Calculations with MACE-MPA-0 in MACE give the elastic constant C33, elastic constant C13 and formation energy shown here. The set holds 9 crystals of space group P3m1 that contain nitrogen.

```
crystal    C33 (GPa)  C13 (GPa)  formation energy (eV/atom)
Nb3CrMoN5      722.6      197.7                      -0.768
Hf2TiC2N       504.8      135.0                      -1.270
ZrNbN          283.1      118.4                      -1.033
Al3PN2         302.6       91.6                      -0.955
Al5Ga2BN8      377.5       90.7                      -1.058
AlBPN          262.6       58.9                      -0.711
In6AsP2N3      127.5       50.3                       0.053
InBPN          190.2       47.4                      -0.100
GaBPN          229.5       42.7                      -0.308
```

Formation energy spans from -1.270 eV/atom for Hf2TiC2N to 0.053 eV/atom for In6AsP2N3. So In6AsP2N3 has the highest formation energy and Hf2TiC2N the lowest formation energy. As a rule, a higher elastic constant C33 goes with a lower formation energy. Some crystals may not follow it. Not every crystal fits. Nb3CrMoN5 has a higher elastic constant C33 than ZrNbN (722.6 GPa against 283.1 GPa), but a higher formation energy (-0.768 eV/atom against -1.033 eV/atom). Calculations of this kind do not show whether all of these crystals can be made. Some exist only on paper.